# Computed heat capacity at 300 K, Poisson's ratio, Young's modulus and longitudinal speed of sound of crystals that contain silicon

For 13 crystals that contain silicon, the heat capacity at 300 K, Poisson's ratio, Young's modulus and longitudinal speed of sound were computed at the r2SCAN level with VASP. The values are given in the table.

```
crystal           isobaric heat capacity at 300 K (J/(K·mol of atoms))  Poisson's ratio  Young's modulus (GPa)  longitudinal speed of sound (km/s)
Ni2SiGe3 (Pn-3m)                                                    24             0.34                  123.8                                5.33
ZrPtSi (Pnma)                                                       23             0.27                  275.9                                5.67
SrSi2 (P4_332)                                                      23             0.27                   88.9                                5.68
Co3PtSi4 (R3)                                                       23             0.33                  235.9                                6.36
SiGe (P-3m1)                                                        22             0.20                  151.0                                6.55
SiGe (Pmma)                                                         21             0.21                  151.9                                6.60
WSi2 (P6_222)                                                       22             0.22                  401.9                                6.78
Co3PdSi4 (R3)                                                       22             0.32                  247.6                                6.96
CoSi (C2/m)                                                         22             0.29                  296.7                                7.56
HfSi2SnO8 (Cmmm)                                                    17             0.27                  362.9                                8.26
Si2GeSnO8 (Cmmm)                                                    16             0.25                  399.4                                9.25
SiO2 (Pa-3)                                                         14             0.22                  595.4                               12.20
SiC (P6_3mc)                                                        13             0.15                  471.8                               12.45
```

The calculations placed Ni2SiGe3 at the top of the range in heat capacity at 300 K, with 24 J/(K·mol of atoms), and SiC at the bottom, with 13 J/(K·mol of atoms). The data showed a general tendency for the longitudinal speed of sound to be lower where the heat capacity at 300 K was higher. The tendency did not hold for CoSi compared with SiGe (Pmma): with a higher heat capacity at 300 K (22 J/(K·mol of atoms) against 21 J/(K·mol of atoms)), CoSi had a higher longitudinal speed of sound, 7.56 km/s against 6.60 km/s. The 3 crystals that contain oxygen had a mean heat capacity at 300 K of 16 J/(K·mol of atoms), compared with 22 J/(K·mol of atoms) for the others.